Using GPAW 26.7.0 with LDA, the volume per atom, band gap and effective electron mass were calculated for each of 7 crystals of space group R-3, and the table records the results. Volumes calculated with LDA are usually slightly smaller than measured, and the densities are correspondingly slightly too high.

| crystal | volume per atom (Å³) | band gap (eV) | electron mass (mₑ) |
|---|---|---|---|
| CdPtH6 | 8.585 | 0.68 | 0.4 |
| MgHfB2O6 | 9.462 | 4.86 | 1.9 |
| Ba2TaBiO6 | 15.156 | 2.35 | 0.5 |
| MgGeO3 | 9.523 | 4.18 | 0.4 |
| MgGeS3 | 18.336 | 0.75 | 0.4 |
| HfSnO3 | 16.285 | 2.04 | 1.1 |
| Li2SbPO6 | 8.588 | 2.71 | 0.7 |

Sorting the crystals by volume per atom left their band gap values in no recognisable order.